**Point defects in crystals that contain germanium: calculated distance to the site's neighbours and maximum gap near the Fermi level**

Using GPAW at the PBE level, the distance to the site's neighbours and maximum gap near the Fermi level were computed for 8 point defects in crystals that contain germanium, and the table below reports them.

| crystal | crystal structure | defect | mean distance to neighbours (Å) | max. gap near the Fermi level (eV) |
|---|---|---|---|---|
| GeSeS | Cc | 8.33% Ga | 2.38 | 1.89 |
| Si2GeC | I-42d | P-doped, cell of 32 atoms | 2.35 | 0.30 |
| GeSn2Te2Se | Cm | 12.5% I | 3.20 | 0.25 |
| Si2GeN4 | Pm | Sn-doped, cell of 28 atoms | 2.00 | 2.86 |
| Si3Ge5 | P3m1 | Sb-doped, cell of 32 atoms | 2.66 | 0.23 |
| SiGe5 | I-4m2 | B-doped, cell of 30 atoms | 2.15 | 0.30 |
| SiGe | Amm2 | Ga-doped, −1.2% biaxial strain in the (100) plane, cell of 32 atoms | 2.44 | 0.25 |
| In2Ge2O7 | C2/m | 7.14% N | 1.86 | 0.88 |

As a broad tendency, the crystals with a larger distance to the site's neighbours are the ones with a smaller maximum gap near the Fermi level, though not in every case. One exception is GeSeS with 8.33% Ga compared with B-doped SiGe5. Although the distance to the site's neighbours of GeSeS with 8.33% Ga is larger, at 2.38 Å against 2.15 Å, its maximum gap near the Fermi level of 1.89 eV is larger than the 0.30 eV of B-doped SiGe5. A similar distance to the site's neighbours, 2.38 Å for GeSeS with 8.33% Ga and 2.35 Å for P-doped Si2GeC, does not lead to a similar maximum gap near the Fermi level here: the values are 1.89 eV and 0.30 eV.